Effective electron mass and effective hole mass calculated for crystals of three elements

We report here the effective electron mass and effective hole mass of 10 crystals of three elements, as calculated at the r2SCAN+rVV10 level in VASP 6.6.1. Structural relaxation had been performed separately, using PBEsol, before the properties were calculated. It should be borne in mind that the mean atomic mass is determined by the formula and not by the calculations.

```
crystal           mean atomic mass (u)  electron mass (mₑ)  hole mass (mₑ)
B4PN3 (Cm)                          15                0.43            0.33
TiSiO4 (Cmmm)                       23                0.89            1.75
Si3GeO8 (Immm)                      24                0.42            1.26
Li8Se3S (Pm-3m)                     27                0.37            0.63
TiTeO4 (Cmmm)                       40                0.43            1.65
LaAlO3 (Imma)                       43                0.63            1.56
LuPO4 (I4_1/amd)                    45                0.47            2.60
LaScO3 (P3m1)                       46                0.99            1.98
HfSnO4 (I4_1md)                     60                0.34            1.72
AgInTe2 (I-42d)                    119                0.06            0.15
```

In general, the effective electron mass tends to be larger where the effective hole mass is larger. This tendency is not without exceptions. HfSnO4 has a larger effective hole mass than B4PN3 (1.72 mₑ against 0.33 mₑ), yet its effective electron mass is smaller (0.34 mₑ against 0.43 mₑ). Averaged over the 7 crystals that contain oxygen, the effective electron mass is 0.60 mₑ. For the other crystals the mean is 0.29 mₑ.